# Degree of spin polarisation near the Fermi level, Fermi velocity and formation energy across a set of crystals that contain palladium

VASP was used with PBE to calculate degree of spin polarisation near the Fermi level, Fermi velocity and formation energy. The calculations cover 8 crystals that contain palladium. The table below gives the results.

```json
[
  {"crystal": "TiCo2Pd", "structure": "P4mm", "degree of spin polarisation (%)": 25.1, "mean Fermi velocity (×10⁵ m/s)": 2.09, "formation energy (eV/atom)": -0.167},
  {"crystal": "NiPdPt2", "structure": "Pmmm", "degree of spin polarisation (%)": 36.6, "mean Fermi velocity (×10⁵ m/s)": 2.71, "formation energy (eV/atom)": -0.044},
  {"crystal": "MnPd", "structure": "R-3m", "degree of spin polarisation (%)": 55.1, "mean Fermi velocity (×10⁵ m/s)": 4.90, "formation energy (eV/atom)": -0.033},
  {"crystal": "Co2CuPd", "structure": "P4mm", "degree of spin polarisation (%)": 61.0, "mean Fermi velocity (×10⁵ m/s)": 3.25, "formation energy (eV/atom)": 0.049},
  {"crystal": "FeCoPd2", "structure": "Cmmm", "degree of spin polarisation (%)": 70.6, "mean Fermi velocity (×10⁵ m/s)": 2.93, "formation energy (eV/atom)": -0.001},
  {"crystal": "CoNi2Pd", "structure": "P-6m2", "degree of spin polarisation (%)": 71.7, "mean Fermi velocity (×10⁵ m/s)": 2.66, "formation energy (eV/atom)": 0.059},
  {"crystal": "CoNiPd", "structure": "P3m1", "degree of spin polarisation (%)": 72.9, "mean Fermi velocity (×10⁵ m/s)": 2.92, "formation energy (eV/atom)": 0.071},
  {"crystal": "CoPd", "structure": "WC type", "degree of spin polarisation (%)": 74.8, "mean Fermi velocity (×10⁵ m/s)": 3.23, "formation energy (eV/atom)": 0.094}
]
```

For CoPd, the formation energy is 0.094 eV/atom. No other crystal in the table reaches this value. At the other end, TiCo2Pd has the lowest formation energy, -0.167 eV/atom. Crystals with a higher formation energy mostly have a higher degree of spin polarisation near the Fermi level as well. Compare Co2CuPd with FeCoPd2. The formation energy is 0.049 eV/atom for Co2CuPd and -0.001 eV/atom for FeCoPd2, so it is higher for Co2CuPd. The degree of spin polarisation near the Fermi level is 61.0 % for Co2CuPd and 70.6 % for FeCoPd2, which is lower for Co2CuPd.